Table of effective electron mass and band gap for crystals that contain arsenic

In the table, 9 crystals that contain arsenic are given with their effective electron mass and band gap, which were obtained from PBEsol calculations in GPAW with local orbitals. All structures had been relaxed beforehand, with r2SCAN. The mean atomic mass is derived from the formula of each crystal rather than calculated. Calculations of this kind do not show whether all of these crystals can be made. Some of them exist only on paper.

\begin{tabular}{lrrrr}
\hline
crystal & structure & electron mass (mₑ) & mean atomic mass (u) & band gap (eV) \\
\hline
Be2SiGeAs4 & I-4 & 0.300 & 52.30 & 0.600 \\
Be2SiSnSbAs3 & P1 & 0.274 & 63.92 & 0.312 \\
GaAsS4 & I-4 & 0.832 & 45.48 & 1.704 \\
InAsS4 & I-4 & 0.920 & 53.00 & 1.844 \\
Be2SiSnAs4 & I-4 & 0.289 & 58.06 & 0.655 \\
Be2SiGeAs3P & P1 & 0.304 & 46.81 & 0.632 \\
Be2SiGeAsP3 & P1 & 0.315 & 35.82 & 0.733 \\
BAs & zinc blende & 0.285 & 42.87 & 1.169 \\
Be2SiGeAs2P2 & P1 & 0.305 & 41.32 & 0.674 \\
\hline
\end{tabular}

For InAsS4, an effective electron mass of 0.920 mₑ is calculated, which is the largest in the table. The smallest effective electron mass is that of Be2SiSnSbAs3, 0.274 mₑ. A tendency can be seen for the band gap to be larger in crystals whose effective electron mass is larger. Be2SiGeAs3P and BAs go against this. Although the effective electron mass of Be2SiGeAs3P (0.304 mₑ) is larger than that of BAs (0.285 mₑ), a smaller band gap is obtained for Be2SiGeAs3P: 0.632 eV against 1.169 eV. Among the listed crystals, 6 contain beryllium. Their mean effective electron mass is 0.298 mₑ, against 0.679 mₑ for the others.